Calculated minimum direct gaps for crystals that contain silicon

The table lists minimum direct gaps for 15 crystals that contain silicon, calculated with mBJ in VASP. Structures were relaxed beforehand with r2SCAN. Only the mean atomic mass is not computed here. It is derived from the formula.

```
crystal,mean atomic mass (u),minimum direct gap (eV)
SiGeO4 (P6_3mc),27.5,7.1
SiPb2O4 (I4/mmm),72.4,3.2
Si3Ge3N8 (Imm2),29.6,3.6
Si3Ge (P2/m),39.2,1.3
Si3GeO8 (Pmmm),23.7,5.7
Si2GeO6 (C2),25.0,7.5
Si5Ge (Cm),35.5,1.1
SnSiO4 (P2_1/c),35.1,3.7
SiGe (Pmm2),50.4,1.1
LuAlSi2O7 (C2/c),33.6,6.2
TiSi4C5 (R3m),22.0,1.5
Ca3SiSe (Imma),45.5,0.8
ZrHfSi2O8 (P2),37.8,5.2
SiO2 (P4_12_12),20.0,8.8
FeSi (P2_13),42.0,0.4
```

The mean atomic mass tends to fall as the minimum direct gap rises, with some exceptions. LuAlSi2O7 and TiSi4C5 run against this: LuAlSi2O7 has the larger minimum direct gap (6.2 eV against 1.5 eV), yet its mean atomic mass is higher, 33.6 u against 22.0 u. Of the entries, 8 contain oxygen. Their minimum direct gap averages 5.9 eV, that of the others 1.4 eV. The minimum direct gap is largest for SiO2 and smallest for FeSi, at 8.8 eV and 0.4 eV.